How crystals that contain selenium compare: band gap and volume per atom

The table lists 12 crystals that contain selenium. For each one it gives the band gap and volume per atom. All values were calculated with SG4 in VASP.

| crystal | band gap (eV) | volume per atom (Å³) |
|---|---|---|
| Y2SeO2 (I4/mmm) | 2.10 | 17.118 |
| Y3BiSe2O4 (Amm2) | 1.71 | 17.301 |
| LaLuSe3 (Pnma) | 1.67 | 26.279 |
| YBiSeO2 (Cmcm) | 1.47 | 17.502 |
| YBi3Se2O4 (Amm2) | 1.47 | 17.788 |
| ZrZnCuAgSe4 (I-4) | 0.86 | 23.864 |
| AlAuSeS (I2_12_12_1) | 0.68 | 21.818 |
| Bi2SeO2 (I4/mmm) | 0.48 | 18.095 |
| Hg2SeS (P-4m2) | 0.00 | 27.209 |
| In4Cu4Se7S (Imm2) | 0.00 | 23.622 |
| In3CuSb2Se2 (P-4m2) | 0.00 | 28.969 |
| CdHgSeS (Pmm2) | 0.00 | 26.845 |

Sort the crystals by volume per atom, and the band gap mostly falls as you go. LaLuSe3 and Bi2SeO2 go against the trend. The volume per atom is 26.279 Å³ for LaLuSe3 and 18.095 Å³ for Bi2SeO2. But the band gap is 1.67 eV for LaLuSe3 and 0.48 eV for Bi2SeO2, so it is larger for LaLuSe3. ZrZnCuAgSe4 and In4Cu4Se7S have nearly the same volume per atom, 23.864 Å³ and 23.622 Å³. Their band gap differs clearly, though: 0.86 eV against 0.00 eV.